We ran PBEsol in GPAW 26.7.0 on 9 crystals that contain selenium. What came out is the effective electron mass, effective hole mass and band gap you see in the table. The mean atomic mass isn't a calculated result. It follows straight from the formula.

```
crystal	mean atomic mass (u)	electron mass (mₑ)	hole mass (mₑ)	band gap (eV)
ZrSeO (P-4m2)	62	0.464	0.518	0.8
Mg3Zn3Se5S (P3m1)	58	0.156	0.433	1.7
GeSeS (P1)	61	0.728	0.491	1.7
Ga2Se3 (Cc)	75	0.125	0.276	1.0
Cd6Te3SeS2 (Cm)	100	0.065	0.168	0.4
Mg3CdSe3S (R3m)	57	0.178	0.451	2.0
MgZnCd2Se4 (P3m1)	79	0.091	0.274	0.8
ZnCd3SeS3 (Cm)	72	0.110	0.291	1.0
Zn4TeSeS2 (I-42m)	67	0.127	0.259	1.2
```

Put the effective electron mass next to the effective hole mass. Mostly, when one goes up, so does the other. The trend isn't perfect. Compare Zn4TeSeS2 with ZnCd3SeS3. Effective electron mass: 0.127 mₑ and 0.110 mₑ. Effective hole mass: 0.259 mₑ and 0.291 mₑ. So Zn4TeSeS2 has the larger effective electron mass, but its effective hole mass is smaller. Which crystal has the largest effective hole mass? That's ZrSeO, at 0.518 mₑ. The smallest belongs to Cd6Te3SeS2, at 0.168 mₑ.